Here are 7 crystals with the zinc-blende structure. The columns show net spin moments per atom. These are calculated values. The method is r2SCAN, and the program is VASP 6.6.1. The atomic mass column needs no calculation. The formula fixes it.

| crystal | net moment per atom (μB) | mean atomic mass (u) |
|---|---|---|
| MnTe | 2.500 | 91.27 |
| NiO | 1.000 | 37.35 |
| FeSi | 1.152 | 41.97 |
| GdN | 3.500 | 85.63 |
| GdO | 3.969 | 86.62 |
| MnSe | 2.500 | 66.95 |
| GdS | 3.730 | 94.66 |

The top value of the net spin moment per atom belongs to GdO: 3.969 μB. The bottom value belongs to NiO: 1.000 μB. Compare the net spin moment per atom with the mean atomic mass. Crystals with a larger net spin moment per atom mostly have a higher mean atomic mass too. This is a tendency, not a rule.

GdN and MnTe break this trend. GdN has the larger net spin moment per atom of the two, 3.500 μB against 2.500 μB. Yet its mean atomic mass is lower: 85.63 u against 91.27 u. Split the table into two groups. The 3 crystals that contain gadolinium have a mean net spin moment per atom of 3.733 μB. The rest average 1.788 μB.